**Exercise on crystals of four elements: volume per atom and maximum zone-centre phonon frequency without LO shift**

Using the unnamed code at the PBEsol level, we computed the volume per atom and maximum zone-centre phonon frequency without LO shift of 17 crystals of four elements. The table collects these results.

```
crystal      structure  volume per atom (Å³)  max. phonon at Γ, no LO shift (cm⁻¹)
Ti2NbCN2          P3m1                 9.906                                   664
Ca2GaOsO6        Fm-3m                11.429                                   888
Lu3Si5N9O         Pbcm                11.528                                  1171
NbVPC              R3m                12.264                                   646
TaFePb2O6       P4/mmm                12.479                                   662
Ti2VMoSi4         Pmm2                14.092                                   436
Sr2ZrPbO6         Amm2                14.697                                   731
PdPtSiGe        Pmc2_1                15.358                                   354
ScGaAs2O8          P-4                18.507                                   935
SrCuAuGe2        I-4m2                19.506                                   216
MgZn3SeS3          R3m                20.788                                   355
Ga3InAs2P2        P3m1                22.633                                   358
SrZnCdAs2         P3m1                23.500                                   191
Ga2Ag2TeSe3       Fmm2                25.595                                   250
Pb6Te2Se3S        P3m1                29.517                                   195
CaLa3As3S        P-6m2                32.245                                   280
Cs2LiLaBr6       Fm-3m                34.664                                   222
```

Crystals with a higher maximum zone-centre phonon frequency without LO shift mostly have a smaller volume per atom, although this is a tendency rather than a strict rule. ScGaAs2O8 and NbVPC go against this. The maximum zone-centre phonon frequency without LO shift is higher for ScGaAs2O8 (935 cm⁻¹) than for NbVPC (646 cm⁻¹), whereas the volume per atom of ScGaAs2O8, 18.507 Å³, is larger than that of NbVPC, 12.264 Å³. The volume per atom is largest for Cs2LiLaBr6, at 34.664 Å³, and smallest for Ti2NbCN2, at 9.906 Å³. Calculations of this kind do not tell us whether all of these crystals can be made, and some of them exist only on paper.